The following table collects calculated density and volume per atom for 8 crystals that contain cobalt. We obtain them with LDA in the unnamed code. Unlike the other columns, the mean atomic mass comes from the formula alone, not from the calculations.

| crystal | mean atomic mass (u) | density (g/cm³) | volume per atom (Å³) |
|---|---|---|---|
| CoNi3Si8 (Imma) | 38.31 | 5.08 | 12.5 |
| CaCo2O4 (spinel) | 31.71 | 5.17 | 10.2 |
| LiCo2O4 (spinel) | 26.97 | 5.21 | 8.6 |
| CoPd2RuSi8 (P2/m) | 49.79 | 5.76 | 14.4 |
| Co3NiSi4 (R3) | 43.48 | 6.94 | 10.4 |
| Ti4Co7Ge6 (Im-3m) | 61.16 | 8.22 | 12.3 |
| CoAgO2 (R-3m) | 49.70 | 8.23 | 10.0 |
| CoAuSn8 (C222) | 120.56 | 8.88 | 22.5 |

The volume per atom ranges from 8.6 Å³ for LiCo2O4 to 22.5 Å³ for CoAuSn8. When we move to crystals whose mean atomic mass is higher, the volume per atom mostly becomes larger too. CoAgO2 runs against this tendency: its mean atomic mass is higher than that of CoNi3Si8 (49.70 u against 38.31 u), yet its volume per atom is smaller (10.0 Å³ against 12.5 Å³). Crystals that contain oxygen, 3 in this table, reach a mean volume per atom of 9.6 Å³, while the others average 14.4 Å³.